Computed mean nearest-neighbour distance and density for crystals that contain gallium

Calculated values of mean nearest-neighbour distance and density for 11 crystals that contain gallium are given below. All runs used PET-OMat-S in UPET 0.3.1.

<table>
<tr><th>crystal</th><th>structure</th><th>mean nearest-neighbour distance (Å)</th><th>density (g/cm³)</th></tr>
<tr><td>Al3Ga3Cu2</td><td>P-4m2</td><td>2.7633</td><td>5.588</td></tr>
<tr><td>GaIn2Te2Se</td><td>Immm</td><td>2.9493</td><td>6.302</td></tr>
<tr><td>GaCu6Pb</td><td>Pmm2</td><td>2.5754</td><td>9.623</td></tr>
<tr><td>GaIn3As2P2</td><td>Pm</td><td>2.5404</td><td>4.887</td></tr>
<tr><td>GaSe</td><td>NiAs type</td><td>2.7889</td><td>5.706</td></tr>
<tr><td>Ga3Sb2P</td><td>P3m1</td><td>2.5342</td><td>4.976</td></tr>
<tr><td>Mg14AlGa</td><td>Amm2</td><td>3.0968</td><td>2.069</td></tr>
<tr><td>Ga2AsN</td><td>Pmc2_1</td><td>2.1269</td><td>5.568</td></tr>
<tr><td>GaInAsP</td><td>I2_12_12_1</td><td>2.4809</td><td>4.815</td></tr>
<tr><td>AlGa3Sb4</td><td>Cm</td><td>2.6897</td><td>4.988</td></tr>
<tr><td>Zn4AlGa7</td><td>Amm2</td><td>2.6292</td><td>5.685</td></tr>
</table>

Of the crystals in the table, GaCu6Pb had the highest density (9.623 g/cm³) and Mg14AlGa the lowest density (2.069 g/cm³). Comparing the density with the mean nearest-neighbour distance gave no clear pattern for this set. Similar density did not mean similar mean nearest-neighbour distance here. For Al3Ga3Cu2 and Ga2AsN the density was 5.588 g/cm³ and 5.568 g/cm³, while the mean nearest-neighbour distance was 2.7633 Å and 2.1269 Å.